## Calculated maximum shift of a host atom and outward shift of the neighbours of magnesium vacancies

The table below lists the maximum shift of a host atom and outward shift of the neighbours of 13 magnesium vacancies, all calculated with PBE in GPAW 26.7.0.

\begin{tabular}{lrrrr}
\hline
crystal & crystal structure & defect & max. shift of a host atom (Å) & mean outward shift of neighbours (Å) \\
\hline
MgPb2SeS2 & Immm & Mg vacancy, cell of 29 atoms & 0.3 & 0.290 \\
MgZnO2 & Pmn2\_1 & Mg vacancy, cell of 31 atoms & 0.4 & 0.269 \\
Mg2SnPb3S6 & P3m1 & Mg vacancy (site 1 of 2), cell of 35 atoms & 0.4 & 0.215 \\
MgGeO3 & Cm & Mg vacancy (6-fold site), cell of 29 atoms & 0.4 & 0.176 \\
Mg3ZnF8 & Pmmm & Mg vacancy (site 3 of 3), cell of 35 atoms & 0.2 & 0.173 \\
Li2Mg3As2S & P4/mmm & Mg vacancy (6-fold site), cell of 31 atoms & 0.2 & 0.169 \\
Mg2GeSnO6 & R3 & Mg vacancy (site 2 of 2), cell of 39 atoms & 0.3 & 0.149 \\
Mg4SiGeO8 & P3m1 & Mg vacancy (site 1 of 2), cell of 27 atoms & 0.2 & 0.142 \\
MgZnF4 & Cmmm & Mg vacancy, −2\% biaxial strain in the (001) plane, cell of 23 atoms & 0.2 & 0.133 \\
LiMgH3 & R3c & Mg vacancy, cell of 69 atoms & 0.4 & 0.124 \\
MgCu2 & cubic Laves & Mg vacancy, cell of 23 atoms & 0.2 & -0.016 \\
Mg2Sn & antifluorite & Mg vacancy, cell of 23 atoms & 0.1 & -0.028 \\
MgGeP2 & I-42d & Mg vacancy, cell of 31 atoms & 0.1 & -0.120 \\
\hline
\end{tabular}

As a rule, though not without exceptions, a crystal with a larger outward shift of the neighbours in this table also has a larger maximum shift of a host atom. An exception to this trend shows up with the Mg vacancy in Mg3ZnF8 and the Mg vacancy in LiMgH3. Although the Mg vacancy in Mg3ZnF8 has the larger outward shift of the neighbours of the two (0.173 Å against 0.124 Å), its maximum shift of a host atom is smaller, at 0.2 Å against 0.4 Å.